## Crystals that contain iron: maximum atomic spin moments

Here are 9 crystals that contain iron with their maximum atomic spin moments. The values were calculated with mBEEF, using VASP. Before these calculations, the structures were relaxed with r2SCAN, which is a different method from the one used for the values here. The mean atomic mass is fixed by the formula, so it is not something the calculations produced.

```
crystal    structure  mean atomic mass (u)  max. spin moment of an atom (μB)
ScFeCo          Imma                    53                             2.560
GaFe5           Cmmm                    58                             2.717
InFe5           Cmmm                    66                             2.836
FeSnPb          Ima2                   127                             2.864
Fe3Pb           P4mm                    94                             2.896
SrFeO2        P4/mmm                    44                             3.492
Ba2FeF6       I4/mmm                    49                             3.709
Ba2NbFeO6      Fm-3m                    52                             4.131
TaFePb2O6       Pmm2                    75                             4.139
```

The maximum atomic spin moment is largest for TaFePb2O6 (4.139 μB) and smallest for ScFeCo (2.560 μB). I could not find any clear connection between the mean atomic mass and the maximum atomic spin moment in these crystals. Among the 3 crystals that contain oxygen, the maximum atomic spin moment averages 3.921 μB, while the other crystals average 2.930 μB.